A survey of lattice parameter a and density in crystals of space group Fm-3m that contain oxygen

The table below lists the calculated lattice parameter a and density of 15 crystals of space group Fm-3m that contain oxygen. All values were obtained with PBEsol in VASP.

| crystal | a (Å) | density (g/cm³) |
|---|---|---|
| Sr2FeSO6 | 7.56 | 5.513 |
| ZrV2PbO6 | 7.58 | 7.559 |
| CaGe2PbO6 | 7.59 | 7.425 |
| Ca2NiWO6 | 7.73 | 6.011 |
| CaAsO3 | 7.75 | 4.646 |
| K2TaVO6 | 7.77 | 5.746 |
| SnAsO3 | 7.87 | 6.592 |
| LiRePb2O6 | 7.89 | 9.514 |
| ScTaPb2O6 | 8.09 | 9.226 |
| TaSnPb2O6 | 8.16 | 9.912 |
| KZr2AlO6 | 8.22 | 4.119 |
| Mg2ZrPbO6 | 8.23 | 5.282 |
| ZrHfPb2O6 | 8.25 | 9.228 |
| Ba2NaReO6 | 8.29 | 6.757 |
| Ba2ZrHfO6 | 8.33 | 7.363 |

Knowing the density of one of these crystals says little about its lattice parameter a.